This entry collects the surface energy, mean nearest-neighbour distance and density of states near the Fermi level of 6 films that contain nitrogen. All values come from r2SCAN+D3(BJ) calculations run in the unnamed plane-wave code.

```
crystal        crystal structure    film  surface energy (J/m²)  mean nearest-neighbour distance (Å)  DOS within 0.2 eV of the Fermi level (states/eV per atom)
Sr2N(11-20)                 R-3m   5.7 Å                   0.81                               2.3786                                                       0.58
WMoN2(10-10)               P-3m1   9.8 Å                   2.55                               2.1090                                                       0.37
Sc2VN3(10-10)              P-3m1  10.7 Å                   3.03                               2.0541                                                       0.38
Ti6NO2(11-20)              P-31m   7.7 Å                   3.24                               2.0278                                                       1.22
NbN(11-20)             NiAs type   6.0 Å                   3.30                               2.0717                                                       0.55
TiMoN(110)                I4_1md   5.9 Å                   3.36                               1.9701                                                       0.86
```

At 3.36 J/m², the surface energy of TiMoN(110) is the highest listed, whereas that of Sr2N(11-20), at 0.81 J/m², is the lowest. Sorting the table by surface energy shows the mean nearest-neighbour distance changing in the opposite direction in most cases, if not in all. Compare NbN(11-20) with Sc2VN3(10-10). The former has the higher surface energy, 3.30 J/m² against 3.03 J/m², but its mean nearest-neighbour distance is larger, 2.0717 Å against 2.0541 Å.